Each row is one of 12 crystals of three elements, and the columns give the volume per atom, Fermi velocity and density. The numbers are calculated, using PBE as implemented in VASP.

```
crystal	volume per atom (Å³)	mean Fermi velocity (×10⁵ m/s)	density (g/cm³)
ZrTiSi2 (Pmmm)	16.4	4.336	4.94
FeCuSe2 (P3m1)	21.6	1.932	5.34
ZrGeN2 (P-6m2)	12.9	2.526	6.16
HgPbTe2 (R-3m)	32.1	6.151	8.58
NbMoN2 (R-3m)	10.5	5.394	8.58
CdAg2Sn (P3m1)	21.6	8.900	8.60
HfNbGe2 (R-3m)	19.0	3.916	9.08
WGeC2 (P3m1)	12.7	5.188	9.13
TaNbN2 (P-3m1)	10.7	4.443	11.67
Cd2PdPt (C2/m)	17.8	6.401	12.26
NiPtRu2 (Cmmm)	13.7	3.388	13.86
AgPtW2 (Pmm2)	16.0	3.978	17.44
```

If you look for a relation between the density and the Fermi velocity here, you won't find a clear one. For NbMoN2 and CdAg2Sn the density is almost equal, 8.58 g/cm³ versus 8.60 g/cm³. The Fermi velocity is not: 5.394 ×10⁵ m/s versus 8.900 ×10⁵ m/s.